The maximum atomic spin moment and degree of spin polarisation near the Fermi level of crystals that contain bismuth

Using FLEUR with PW91, the maximum atomic spin moment and degree of spin polarisation near the Fermi level were calculated for 9 crystals that contain bismuth, and the table below gives the values. Structural relaxation had already been done with PBEsol, and the calculations use those structures. Derived from the formula alone, the mean atomic mass is not a calculated result.

```
crystal                    max. spin moment of an atom (μB)  degree of spin polarisation (%)  mean atomic mass (u)
BiFeO3 (cubic perovskite)                              2.38                               63                    63
Zr2FeBiTe2 (P-4m2)                                     2.46                               12                   117
SrFePbBi (I4/mmm)                                      2.58                               33                   140
Er2BiO2 (I4/mmm)                                       2.68                               98                   115
BiFeO3 (R3m)                                           2.71                               59                    63
TiFe2BiO6 (R3)                                         3.48                               20                    46
MgMnBi (half-Heusler)                                  3.60                               79                    96
SrMnPbBi (I4/mmm)                                      3.78                               20                   140
SmBi (rock salt)                                       5.50                               89                   180
```

As far as this table shows, the maximum atomic spin moment cannot be told from the degree of spin polarisation near the Fermi level. At one end of the range lies Er2BiO2, with a degree of spin polarisation near the Fermi level of 98 %. At the other lies Zr2FeBiTe2, with 12 %.